# Formation energy, Fermi velocity, lattice parameter c and mean nearest-neighbour distance of crystals with the wurtzite structure

The table lists formation energy, Fermi velocity, lattice parameter c and mean nearest-neighbour distance for 16 crystals with the wurtzite structure. All values were calculated with PBEsol in GPAW.

```
crystal  formation energy (eV/atom)  mean Fermi velocity (×10⁵ m/s)  c (Å)  mean nearest-neighbour distance (Å)
ScTe                          -0.70                            1.58   8.53                                2.799
YSe                           -1.28                            1.65   8.27                                2.726
LuS                           -1.38                            2.04   7.62                                2.551
CoAs                           0.03                            2.13   7.69                                2.283
NbN                           -0.91                            3.31   5.95                                1.965
TeSe                           0.35                            3.33   9.39                                2.727
BiSb                           0.17                            3.52   6.62                                2.955
WC                             0.47                            3.69   5.97                                1.970
GePb                           0.29                            4.17   7.32                                2.724
HfN                           -1.35                            4.30   5.59                                2.109
InS                           -0.30                            4.32   8.13                                2.618
AuS                            0.19                            4.65   6.79                                2.364
PtTe                          -0.04                            5.71   7.45                                2.570
RhGe                           0.07                            6.48   6.33                                2.354
InSi                           0.47                            8.24   7.69                                2.546
PtSi                          -0.33                            9.31   6.95                                2.325
```

The largest lattice parameter c in the table is that of TeSe, 9.39 Å. The smallest is that of HfN, 5.59 Å. The lattice parameter c and the mean nearest-neighbour distance mostly rise together. Where the lattice parameter c is larger, the mean nearest-neighbour distance is usually larger too. Compare CoAs with BiSb. The lattice parameter c is 7.69 Å for CoAs and 6.62 Å for BiSb, so it is larger for CoAs. The mean nearest-neighbour distance is 2.283 Å for CoAs and 2.955 Å for BiSb, which is smaller for CoAs. The mean lattice parameter c is 8.46 Å for the 3 crystals that contain tellurium and 6.99 Å for all others.